For 12 point defects in crystals that contain indium, the table shows the maximum gap near the Fermi level and maximum atomic spin moment. These were obtained from HSE06 calculations in VASP. Before these calculations, the structures were relaxed with r2SCAN.

| crystal | crystal structure | defect | max. gap near the Fermi level (eV) | max. spin moment of an atom (μB) |
|---|---|---|---|---|
| GaInAs2 | R3m | As-on-In antisite, cell of 28 atoms | 0.30 | 0.000 |
| In4Sb3P | Pmm2 | Sb vacancy (site 2 of 2), cell of 31 atoms | 0.59 | 0.042 |
| In2Si2O7 | Fd-3m | Zn-doped, cell of 44 atoms | 3.34 | 0.153 |
| InCuO2 | R-3m | Zn-doped, cell of 28 atoms | 1.21 | 0.187 |
| GaInS2 | – | In vacancy, sheet, cell of 35 atoms | 1.91 | 0.267 |
| AlGaIn2N4 | I-4 | 25% Cd | 0.93 | 0.273 |
| ScInN2 | C2/m | Sc vacancy (site 2 of 2), cell of 23 atoms | 1.57 | 0.350 |
| AlIn2N3 | P3m1 | In vacancy (site 3 of 4), cell of 35 atoms | 0.60 | 0.522 |
| In5AgSe4S4 | P-42m | N-doped, cell of 28 atoms | 1.09 | 0.597 |
| InCuSe2 | I-42d | 25% Ni | 0.48 | 0.938 |
| GaInP2 | Cm | Fe-doped, cell of 32 atoms | 1.41 | 3.712 |
| InAs | zinc blende | 25% Mn | 0.29 | 4.225 |

At the top of the range in maximum atomic spin moment stands InAs with 25% Mn, with 4.225 μB. At the bottom stands the As-on-In antisite in GaInAs2, with 0.000 μB. The maximum atomic spin moment does not follow the maximum gap near the Fermi level in any clear way in this table.